### Data brief on sheets that contain oxygen: energy above the bulk, mean nearest-neighbour distance and layer spacing

Below are the energy above the bulk, mean nearest-neighbour distance and layer spacing of 10 sheets that contain oxygen, each calculated with PET-OMat-S+D3(BJ) using UPET 0.3.1.

\begin{tabular}{lrrrr}
\hline
crystal & form & energy above the bulk (J/m²) & mean nearest-neighbour distance (Å) & layer spacing (Å) \\
\hline
SnO & 4 layers & 0.430 & 2.15 & 5.667 \\
ZnSn3O4 & 3 layers & 0.423 & 2.10 & 4.633 \\
PtO2 & 4 layers & 0.500 & 2.04 & 4.224 \\
NiO2 & 2 layers & 0.461 & 1.87 & 4.474 \\
Cu2SO4 & 2 layers & 0.592 & 1.60 & 3.603 \\
V2O5 & 2 layers & 0.450 & 1.72 & 4.427 \\
AlOF & 2 layers & 0.379 & 1.85 & 5.883 \\
Hg2GeO4 & 2 layers & 0.731 & 1.86 & 3.115 \\
ZrHfTeO3 & 2 layers & 0.487 & 2.17 & 8.004 \\
AlClO & 2 layers & 0.241 & 2.01 & 7.800 \\
\hline
\end{tabular}

The largest layer spacing in the table belongs to ZrHfTeO3, at 8.004 Å, and the smallest to Hg2GeO4, at 3.115 Å. Crystals with a higher energy above the bulk mostly have a smaller layer spacing, though not in every case. ZrHfTeO3 and ZnSn3O4 do not fit the tendency. With 0.487 J/m² against 0.423 J/m², ZrHfTeO3 has the higher energy above the bulk, while its layer spacing of 8.004 Å is larger than the 4.633 Å of ZnSn3O4.